For 16 point defects in crystals that contain selenium we computed the distance to the site's neighbours and change in volume per atom at the PET-MAD-S 1.6 level in UPET. The results are given in the following table.

| crystal | crystal structure | defect | mean distance to neighbours (Å) | change in volume (%) |
|---|---|---|---|---|
| Cu3SbSe4 | I-42m | Si-doped, cell of 32 atoms | 2.325 | −2.5 |
| Cu3AsSe4 | I-42m | Mo-doped, cell of 32 atoms | 2.379 | −0.1 |
| Zn2SeS | P3m1 | 16.7% Al | 2.379 | 1.9 |
| GaCuSeS | P3m1 | 25% As | 2.405 | 0.6 |
| CuSe2 | Pa-3 | 6.25% S | 2.430 | −1.0 |
| Zn6SeS5 | P3m1 | 20% As | 2.440 | 2.0 |
| Cd3HgSe4 | P3m1 | Ga-doped, cell of 32 atoms | 2.484 | −1.0 |
| MgAl2Se2S2 | I4_1md | 25% Cl | 2.692 | 2.3 |
| Mg2Hg2SeS3 | Fmm2 | Sb-doped, cell of 32 atoms | 2.707 | 2.2 |
| AlAgSe2 | I2_12_12_1 | Hg-doped, −1.5% biaxial strain in the (100) plane, cell of 32 atoms | 2.711 | 0.6 |
| MgSe | rock salt | Sb-doped, cell of 32 atoms | 2.805 | 2.0 |
| Pb2SeS | R-3m | 25% P, +1.5% biaxial strain in the (0001) plane | 2.952 | −0.5 |
| BaTeSe | Cc | 25% Cl | 2.967 | −4.2 |
| CdHgTeSe | P3m1 | 11.1% Cl | 2.996 | 1.0 |
| Pb4TeSeS2 | Cm | 12.5% As | 2.999 | 0.7 |
| SnPb2Se3 | P-3m1 | Cl-doped, cell of 24 atoms | 3.162 | 0.5 |

Comparing the change in volume per atom with the distance to the site's neighbours across the table shows no clear pattern. The largest distance to the site's neighbours in the table belongs to Cl-doped SnPb2Se3 (3.162 Å), and the smallest to Si-doped Cu3SbSe4 (2.325 Å).